The table lists ionisation energy, electron affinity, surface energy and band gap for 10 films that contain bromine. All values were calculated with PBEsol in GPAW.

```
crystal             crystal structure    film  ionisation energy (eV)  electron affinity (eV)  surface energy (J/m²)  band gap (eV)
Cu2AsBr(11-20)                   P3m1   7.1 Å                     4.5                     4.2                   0.01           0.26
YTlBr4(010)                      Cmmm  10.5 Å                     6.6                     3.6                   0.03           3.04
CuBr(110)                 zinc blende  15.8 Å                     5.1                     4.2                  -0.02           0.86
SrCaPBr(110)                   P4/mmm   9.2 Å                     3.3                     2.8                   0.33           0.55
Ag5Br2Cl3(100)                   Immm   3.9 Å                     6.3                     4.0                   0.16           2.26
LiAg2Br3(010)                    Cmmm   8.4 Å                     5.0                     4.1                   0.17           0.83
CsBr(110)                   CsCl type  18.0 Å                     5.2                     1.2                   0.15           3.99
TlBr(110)                   rock salt   4.6 Å                     5.7                     2.4                   0.12           3.37
Zn6As3BrCl2(10-10)               P31m  18.5 Å                     4.7                     4.5                   0.19           0.20
Cs2TiBr3Cl3(11-20)                R3m  11.1 Å                     6.5                     4.8                   0.09           1.69
```

At 6.6 eV, the ionisation energy of YTlBr4(010) is the highest here. The ionisation energy of SrCaPBr(110), 3.3 eV, is the lowest. The ionisation energy and the band gap tend to go together. A higher ionisation energy usually comes with a larger band gap. This does not hold for Cs2TiBr3Cl3(11-20) and CsBr(110). Cs2TiBr3Cl3(11-20) has the higher ionisation energy of the two, 6.5 eV against 5.2 eV. Its band gap of 1.69 eV is smaller than the 3.99 eV of CsBr(110). Zn6As3BrCl2(10-10) and SrCaPBr(110) likewise do not follow the tendency. With 4.7 eV, the ionisation energy of Zn6As3BrCl2(10-10) is higher than the 3.3 eV of SrCaPBr(110). Its band gap of 0.20 eV is nonetheless smaller than 0.55 eV.